Below are the maximum gap near the Fermi level and maximum shift of a host atom of 13 point defects in crystals that contain zirconium. All values come from PBE+D3(BJ) calculations run in VASP.

\begin{tabular}{lrrrr}
\hline
crystal & crystal structure & defect & max. gap near the Fermi level (eV) & max. shift of a host atom (Å) \\
\hline
CeZrS2O2 & R3m & Ce vacancy, cell of 23 atoms & 0.78 & 2.13 \\
ZrHfSe2S2 & P3m1 & Zr vacancy, cell of 23 atoms & 0.76 & 1.12 \\
Zr2Hf2Se7S & Pm & Hf vacancy (next to 1 S and 5 Se), cell of 23 atoms & 0.55 & 0.70 \\
ZrSn2S6 & C2/m & S vacancy (next to 2 Sn and 1 Zr), cell of 26 atoms & 0.31 & 0.60 \\
ZrS2 & CdI2 type & S vacancy, cell of 26 atoms & 1.00 & 0.33 \\
ZrHfS4 & P-3m1 & Hf interstitial, cell of 25 atoms & 0.31 & 0.16 \\
ZrSn3S8 & C2/m & H interstitial, cell of 25 atoms & 0.33 & 0.16 \\
ZrHf2Se2S4 & C2/m & Hf interstitial, cell of 28 atoms & 0.21 & 0.15 \\
ZrHfN2Cl2 & R3m & N vacancy (next to 1 Hf and 3 Zr), cell of 23 atoms & 1.00 & 0.12 \\
ZrHfI2N2 & R3m & Cu interstitial, cell of 25 atoms & 0.62 & 0.09 \\
ZrSnSe2S2 & P3m1 & Se-on-S antisite (next to 3 Zr), cell of 24 atoms & 0.32 & 0.03 \\
ZrHf2S6 & R-3 & Hf-on-Zr antisite, cell of 36 atoms & 0.79 & 0.02 \\
ZrHf2SeS5 & P3m1 & Zr-on-Hf antisite (next to 6 S), cell of 36 atoms & 0.36 & 0.02 \\
\hline
\end{tabular}

The maximum gap near the Fermi level and the maximum shift of a host atom appear unrelated in this table, at least in any clear way.